# Table of band gap and Poisson's ratio for crystals with the zinc-blende structure that contain oxygen

Here we look at 7 crystals with the zinc-blende structure that contain oxygen. Their band gap and Poisson's ratio were calculated in VASP 6.6.1 with PBEsol, and the table below shows the results.

```
crystal  band gap (eV)  Poisson's ratio
BeO                6.7             0.21
NiO                0.0             0.44
CuO                0.0             0.44
MgO                3.5             0.33
BaO                2.3             0.42
ZnO                0.6             0.38
CdO                0.0             0.43
```

On the whole, the Poisson's ratio falls as the band gap rises: where the band gap is larger, the Poisson's ratio is usually lower. Not every pair follows the trend. Compare BaO and ZnO: the band gap is 2.3 eV for BaO and 0.6 eV for ZnO, while the Poisson's ratio is 0.42 and 0.38, so here the Poisson's ratio is higher for the crystal whose band gap is larger.

Band gaps calculated with PBEsol are usually smaller than measured ones.